**Crystals of space group P4/mbm: density, maximum zone-centre phonon frequency without LO shift, elastic constant C13 and lattice parameter c**

Listed below are 7 crystals of space group P4/mbm together with their density, maximum zone-centre phonon frequency without LO shift, elastic constant C13 and lattice parameter c. All values were obtained from SevenNet-0 calculations performed in SevenNet.

```
crystal   density (g/cm³)  max. phonon at Γ, no LO shift (cm⁻¹)  C13 (GPa)  c (Å)
CoRe2B2            14.762                                 589.1      249.4   3.46
Ga2Ni2Sn            8.314                                 230.7      107.8   2.91
Ti2WSi2             7.427                                 436.1      140.6   3.44
Ti2TaSi2            7.190                                 412.8      122.4   3.44
Ti2MoGe2            7.048                                 268.6      115.3   3.51
SrRuO3              6.257                                 520.6      128.3   4.06
Mg2Ni2Sn            5.707                                 263.2       72.5   3.85
```

A higher elastic constant C13 goes, for most of the crystals, with a higher maximum zone-centre phonon frequency without LO shift. One case that departs from this is Ga2Ni2Sn, whose elastic constant C13 of 107.8 GPa exceeds the 72.5 GPa of Mg2Ni2Sn, while its maximum zone-centre phonon frequency without LO shift of 230.7 cm⁻¹ is lower than the 263.2 cm⁻¹ of Mg2Ni2Sn. Of the crystals listed, CoRe2B2 has the highest elastic constant C13 (249.4 GPa) and Mg2Ni2Sn the lowest (72.5 GPa).